For 9 crystals that contain carbon, the mean nearest-neighbour distance, density of states near the Fermi level and density were calculated with r2SCAN, using VASP 6.6.1. The results are given in the following table.

| crystal | structure | mean nearest-neighbour distance (Å) | DOS within 0.2 eV of the Fermi level (states/eV per atom) | density (g/cm³) |
|---|---|---|---|---|
| Ge2C | Imm2 | 2.06 | 0.03 | 5.797 |
| LaRh2B2C | I4/mmm | 1.95 | 0.34 | 8.071 |
| Ta2VC3 | Immm | 2.17 | 0.42 | 11.798 |
| TaVCN | Pmm2 | 2.15 | 0.64 | 10.634 |
| HfMoC2 | P-3m1 | 2.26 | 0.29 | 10.447 |
| Hf2TiCN2 | I4/mmm | 2.20 | 0.26 | 10.985 |
| Si2C3 | R3m | 1.74 | 0.06 | 3.273 |
| Zr2Si3Sn2C3 | P3m1 | 2.14 | 0.50 | 5.422 |
| ZrHfW2C4 | C2/m | 2.22 | 0.27 | 12.502 |

In most cases, a higher density was accompanied by a larger mean nearest-neighbour distance. An exception to this tendency was Ta2VC3: its density was higher than that of HfMoC2 (11.798 g/cm³ against 10.447 g/cm³), yet its mean nearest-neighbour distance was smaller (2.17 Å against 2.26 Å).